Results for crystals of space group Cmc2_1: volume per atom and band gap

For 7 crystals of space group Cmc2_1, the volume per atom and band gap were calculated with r2SCAN using the unnamed code, and the results are collected in the table below. The mean atomic mass column is taken from the formula rather than from the calculations.

```
crystal	mean atomic mass (u)	volume per atom (Å³)	band gap (eV)
MgZn2S3	42	20.576	3.108
Ag2GeS3	64	22.361	0.941
NbBiO4	61	13.905	2.759
BaMgF4	40	14.480	7.998
B3Sb2P	51	15.619	1.113
Mg2ZnSe2S	51	23.861	3.133
Mg2CdSeS2	51	24.630	2.950
```

In terms of volume per atom, the extremes are Mg2CdSeS2 (24.630 Å³) and NbBiO4 (13.905 Å³). In this table, the mean atomic mass and the volume per atom show no clear relationship. The 4 crystals that contain sulfur have a mean volume per atom of 22.857 Å³, compared with 14.668 Å³ for the rest.